The table lists minimum direct gaps for 9 crystals that contain potassium, calculated with PBE in GPAW. The geometries are those relaxed beforehand with PBEsol. The mean atomic mass is not a calculated result. It follows from the formula.

| crystal | minimum direct gap (eV) | mean atomic mass (u) |
|---|---|---|
| KFeTe2 (C2/c) | 0.3 | 87.5 |
| K4AlAgSn2 (C2/m) | 0.5 | 66.1 |
| KFeS2 (C2/c) | 0.7 | 39.8 |
| K2TiBr2Cl4 (Imm2) | 1.5 | 47.5 |
| KScHf2O6 (P4/mmm) | 2.1 | 53.7 |
| KNbO3 (Pm) | 2.8 | 36.0 |
| KTaO3 (R-3) | 4.7 | 53.6 |
| K2MgH2F2 (I4/mmm) | 4.9 | 20.4 |
| RbKAl2F8 (Cmmm) | 7.3 | 27.5 |

The largest minimum direct gap belongs to RbKAl2F8 (7.3 eV), the smallest to KFeTe2 (0.3 eV). As a rule, where the mean atomic mass is higher, the minimum direct gap is smaller. Not every pair follows the rule. The mean atomic mass of KScHf2O6 is higher than that of KFeS2, 53.7 u against 39.8 u, yet its minimum direct gap, 2.1 eV, is larger than that of KFeS2, 0.7 eV.